### A table of formation energy and density of states near the Fermi level for crystals of space group P-62m

This table gives calculated formation energy and density of states near the Fermi level for 14 crystals of space group P-62m. The calculations used r2SCAN and were run in VASP.

```
crystal   formation energy (eV/atom)  DOS within 0.2 eV of the Fermi level (states/eV per atom)
GaPt2                          -0.49                                                        0.5
CoRhAs                         -0.16                                                        0.6
ScAgGe                         -0.61                                                        0.2
LuAgSn                         -0.55                                                        0.1
HfAgSn                         -0.07                                                        0.8
ThInNi                         -0.53                                                        0.5
ScAgSi                         -0.58                                                        0.2
YAgSn                          -0.66                                                        0.1
YGaPt                          -1.19                                                        0.7
ScAgSn                         -0.50                                                        0.2
ZrHfSn                         -0.49                                                        0.5
In5AgTe3                       -0.03                                                        0.3
GaPd2                          -0.60                                                        0.4
ThZnIr                         -0.82                                                        0.6
```

The density of states near the Fermi level and the formation energy show no clear relation in this table. The mean formation energy is -0.76 eV/atom among the 3 crystals that contain gallium and -0.45 eV/atom among the others. Of all entries, In5AgTe3 has the highest formation energy (-0.03 eV/atom) and YGaPt the lowest formation energy (-1.19 eV/atom).